The rows hold 13 crystals that contain germanium. Their densities of states near the Fermi level are calculated values, obtained with LDA in FLEUR. The structures were relaxed beforehand with PBE+D3(BJ). Mean atomic masses follow from the formulas. They are not results of the calculations.

```
crystal	DOS within 0.2 eV of the Fermi level (states/eV per atom)	mean atomic mass (u)
Sc2GeTe2Se2 (R-3m)	0.882	82
VGaGe2 (R3m)	0.692	66
CdAu2GeO4 (P-3m1)	0.558	80
Ge2P2Te (P-3m1)	0.425	67
GeC (rock salt)	0.423	42
Ni2Pt3Si3Ge2 (Cmmm)	0.407	93
GeS2 (P6_3/mmc)	0.389	46
Ni2Ir3Si3Ge2 (Cmmm)	0.342	92
CdAg2GeO4 (P-3m1)	0.339	58
Ni2Ru3Si3Ge2 (Cmmm)	0.323	65
WGe2 (I4/mmm)	0.297	110
Ge2Se3S (P3m1)	0.258	69
GeSeS (P-3m1)	0.225	61
```

Sc2GeTe2Se2 has the highest density of states near the Fermi level in the table, 0.882 states/eV per atom. GeSeS has the lowest density of states near the Fermi level, 0.225 states/eV per atom. Here the mean atomic mass of a crystal does not help to predict its density of states near the Fermi level.